Calculated maximum atomic spin moment, substitution energy and change in volume per atom for 9 point defects in crystals that contain nickel. Method: PBEsol. Code: unnamed code.

| crystal | crystal structure | defect | max. spin moment of an atom (μB) | substitution energy (eV) | change in volume (%) |
|---|---|---|---|---|---|
| MnNi | CsCl type | Zn-doped, cell of 32 atoms | 3.421 | 0.17 | 0.466 |
| FeNi | R-3m | Al-doped, cell of 32 atoms | 2.410 | -0.92 | 0.615 |
| In2Ni3Se2 | R-3m | Fe-doped, cell of 28 atoms | 1.697 | 0.55 | 0.255 |
| GeNi2O4 | spinel | H-doped, cell of 28 atoms | 1.569 | 2.88 | -0.206 |
| Ni | fcc | Re-doped, cell of 27 atoms | 0.667 | 0.07 | 1.285 |
| Ti3Ni13 | P-6m2 | Co-doped, cell of 48 atoms | 0.633 | 0.35 | -0.021 |
| Al4CoNi3 | P4/mmm | Fe-doped, cell of 64 atoms | 0.495 | 0.30 | -0.020 |
| BaNiO2 | Cmcm | Cu-doped, cell of 32 atoms | 0.421 | 0.77 | 0.241 |
| Ni8Ge | I4/mmm | Cu-doped, cell of 27 atoms | 0.322 | 0.17 | 0.304 |

- Crystals with a higher substitution energy mostly have a smaller change in volume per atom. Not without exceptions.
- Fe-doped In2Ni3Se2 and Fe-doped Al4CoNi3 go against this. Substitution energy: 0.55 eV for Fe-doped In2Ni3Se2, 0.30 eV for Fe-doped Al4CoNi3. Change in volume per atom: 0.255 % for Fe-doped In2Ni3Se2, -0.020 % for Fe-doped Al4CoNi3. So Fe-doped In2Ni3Se2 has the higher substitution energy but the larger change in volume per atom.
- Same for Cu-doped BaNiO2 and Co-doped Ti3Ni13. Cu-doped BaNiO2 has the higher substitution energy, 0.77 eV against 0.35 eV. Its change in volume per atom of 0.241 % is still larger than the -0.021 % of Co-doped Ti3Ni13.
- For substitution energy, H-doped GeNi2O4 is at the top with 2.88 eV and Al-doped FeNi at the bottom with -0.92 eV.

Defects: neutral. Energies: atoms exchanged with the pure elements.